This table holds calculated values of shear modulus, elastic constant C44, density and formation energy for 20 crystals of four elements. The calculations used SevenNet-0 and were run in SevenNet 0.13.0.

| crystal | structure | shear modulus (GPa) | C44 (GPa) | density (g/cm³) | formation energy (eV/atom) |
|---|---|---|---|---|---|
| Mn2Fe3Ni4Pd | P4mm | 56.41 | 76.63 | 8.56 | 0.0433 |
| LiMn6In3Sb3 | P-6m2 | 22.68 | 30.82 | 7.51 | 0.0193 |
| AlInSbAs | P3m1 | 17.14 | 16.39 | 4.70 | −0.2198 |
| ZnAg2PbS4 | I-42m | 6.95 | 9.76 | 5.26 | −0.2609 |
| CrWMo2N4 | P-3m1 | 84.04 | 56.98 | 10.16 | −0.4215 |
| MoSn3TeS7 | R3m | 13.44 | 13.61 | 4.47 | −0.4226 |
| TiNbRhMo | F-43m | 28.07 | 34.48 | 8.86 | −0.4387 |
| Zn6TeSeS4 | P3m1 | 23.08 | 19.99 | 4.53 | −0.7029 |
| Ti2Al3IrRu4 | P4mm | 64.44 | 68.39 | 9.12 | −0.8434 |
| YAl2InN4 | P-42m | 56.97 | 66.85 | 4.72 | −0.9389 |
| Zr4HfP3C2 | R-3m | 81.44 | 115.98 | 6.76 | −1.1680 |
| Ca6GeSnO2 | P4/mmm | 31.01 | 33.94 | 3.51 | −1.6324 |
| Hf4TiCN4 | R3m | 107.91 | 133.56 | 12.09 | −1.6425 |
| MgZnIn4O8 | F-43m | 48.46 | 57.96 | 6.05 | −1.7280 |
| Mg2ZrGeO6 | R3 | 69.87 | 63.22 | 4.65 | −2.5854 |
| ZrHfGe2O8 | I-4 | 79.62 | 66.28 | 7.03 | −2.5902 |
| Sr2TiNbO6 | P4/mmm | 79.07 | 67.22 | 5.26 | −2.9867 |
| LaLu2BiO6 | P-3m1 | 53.16 | 56.48 | 8.19 | −3.0016 |
| NaLaTi2O6 | Fm-3m | 93.02 | 84.96 | 4.94 | −3.0446 |
| Sr3Hf2NbO9 | P-3m1 | 72.61 | 88.46 | 6.76 | −3.1638 |

Crystals with a higher elastic constant C44 mostly have a higher shear modulus as well. Mn2Fe3Ni4Pd and CrWMo2N4 go against this tendency. Mn2Fe3Ni4Pd has the higher elastic constant C44 (76.63 GPa against 56.98 GPa), yet its shear modulus, 56.41 GPa, is lower than that of CrWMo2N4, 84.04 GPa. The shear modulus spans from 6.95 GPa for ZnAg2PbS4 to 107.91 GPa for Hf4TiCN4.